**Calculated Grüneisen parameter, entropy at 298 K, lattice parameter a and shear modulus for crystals with the fcc structure**

Table of Grüneisen parameter, entropy at 298 K, lattice parameter a and shear modulus for 11 crystals with the fcc structure. The calculations were done in UPET with PET-OMAD-S.

```
crystal,Grüneisen parameter at 300 K,entropy at 298 K (J/(K·mol of atoms)),a (Å),shear modulus (GPa)
Ba,0.62,63.15,6.1663,5.1
Y,1.01,44.35,4.9751,23.2
Sr,1.05,53.66,5.9239,6.4
Al,1.84,26.52,4.0149,37.2
Tc,1.90,35.80,3.8331,98.4
Rh,2.37,29.80,3.7777,177.8
Ru,2.47,30.31,3.7677,204.7
Pb,2.69,65.16,4.9355,8.1
Pt,2.80,40.45,3.9147,39.4
Pd,2.97,35.59,3.8740,32.3
Au,3.35,48.54,4.0767,17.3
```

- Shear modulus and entropy at 298 K tend to move in opposite directions here: where the shear modulus is higher, the entropy at 298 K is mostly lower.
- Tc and Al don't fit this. The shear modulus of Tc is higher (98.4 GPa vs. 37.2 GPa), but its entropy at 298 K of 35.80 J/(K·mol of atoms) is higher than the 26.52 J/(K·mol of atoms) of Al.
- The entropy at 298 K runs from 26.52 J/(K·mol of atoms) for Al up to 65.16 J/(K·mol of atoms) for Pb.